# Table of volume per atom and band gap for crystals that contain gallium

This table contains calculated values of volume per atom and band gap for 8 crystals that contain gallium. The calculations used r2SCAN and were carried out in the unnamed plane-wave code. Unlike the other quantities, the mean atomic mass requires no calculation of the crystal. It is fixed by the formula.

| crystal | structure | volume per atom (Å³) | mean atomic mass (u) | band gap (eV) |
|---|---|---|---|---|
| GaInCu2Se4 | I-4 | 23.2 | 78.4 | 0.31 |
| Ga2In3As3P2 | R3m | 25.1 | 77.1 | 0.29 |
| GaIn2AsP2 | Cm | 24.7 | 72.7 | 0.85 |
| Ga2In3P5 | Imm2 | 23.4 | 63.9 | 1.32 |
| Ti12GaIn2Sn | P-6m2 | 17.5 | 62.0 | 0.00 |
| Al3GaAsP3 | Pmm2 | 21.0 | 39.8 | 1.74 |
| Al3GaO6 | Cm | 9.7 | 24.7 | 4.76 |
| Al5GaN6 | P31m | 10.6 | 24.1 | 4.40 |

The largest value of volume per atom is found for Ga2In3As3P2, the smallest for Al3GaO6. The two values are 25.1 Å³ and 9.7 Å³. On the whole, mean atomic mass follows volume per atom. Entries with a larger volume per atom mostly show a higher mean atomic mass. Compare GaIn2AsP2 (volume per atom 24.7 Å³, mean atomic mass 72.7 u) with GaInCu2Se4 (volume per atom 23.2 Å³, mean atomic mass 78.4 u). Here the crystal with the larger volume per atom has the lower mean atomic mass.

Synthesizability is outside the scope of these calculations, and some of the crystals exist only on paper.